The table below lists the density of states near the Fermi level, distance to the site's neighbours and change in volume per atom of 9 point defects in crystals that contain mercury, all calculated with PBEsol in Quantum ESPRESSO 7.5.

<table>
<tr><th>crystal</th><th>crystal structure</th><th>defect</th><th>DOS within 0.4 eV of the Fermi level (states/eV per atom)</th><th>mean distance to neighbours (Å)</th><th>change in volume (%)</th></tr>
<tr><td>HgGeN2</td><td>P3m1</td><td>25% Li</td><td>0.24</td><td>2.032</td><td>−5.292</td></tr>
<tr><td>Ba2CuHgO4</td><td>P4/mmm</td><td>Y-doped, cell of 32 atoms</td><td>0.16</td><td>2.453</td><td>−2.836</td></tr>
<tr><td>AgAuHg2</td><td>Pmm2</td><td>25% Pd, −1.5% biaxial strain in the (001) plane</td><td>0.32</td><td>2.942</td><td>−1.626</td></tr>
<tr><td>Hg</td><td>P6/mmm</td><td>Mg-doped, cell of 27 atoms</td><td>0.27</td><td>3.154</td><td>−1.456</td></tr>
<tr><td>Rb2Hg7</td><td>P-3m1</td><td>25% Ba</td><td>0.42</td><td>3.824</td><td>−1.362</td></tr>
<tr><td>LiHg</td><td>CsCl type</td><td>Au-doped, cell of 32 atoms</td><td>0.30</td><td>2.741</td><td>−1.274</td></tr>
<tr><td>InHgPt</td><td>P3m1</td><td>Ge-doped, cell of 36 atoms</td><td>0.37</td><td>2.575</td><td>−0.814</td></tr>
<tr><td>LaHg</td><td>P4/mmm</td><td>25% Cd, +3% biaxial strain in the (001) plane</td><td>1.11</td><td>3.568</td><td>0.393</td></tr>
<tr><td>SrHg2Si2</td><td>Imm2</td><td>25% Al, −1.2% biaxial strain in the (001) plane</td><td>0.31</td><td>2.617</td><td>1.304</td></tr>
</table>

In this set, Rb2Hg7 with 25% Ba stands at the top in distance to the site's neighbours, with 3.824 Å, and HgGeN2 with 25% Li at the bottom, with 2.032 Å. A higher density of states near the Fermi level usually goes together with a larger distance to the site's neighbours in this table. The comparison of Ge-doped InHgPt with Mg-doped Hg runs against this pattern. Although Ge-doped InHgPt has a higher density of states near the Fermi level (0.37 states/eV per atom versus 0.27 states/eV per atom), its distance to the site's neighbours of 2.575 Å is smaller than that of Mg-doped Hg (3.154 Å).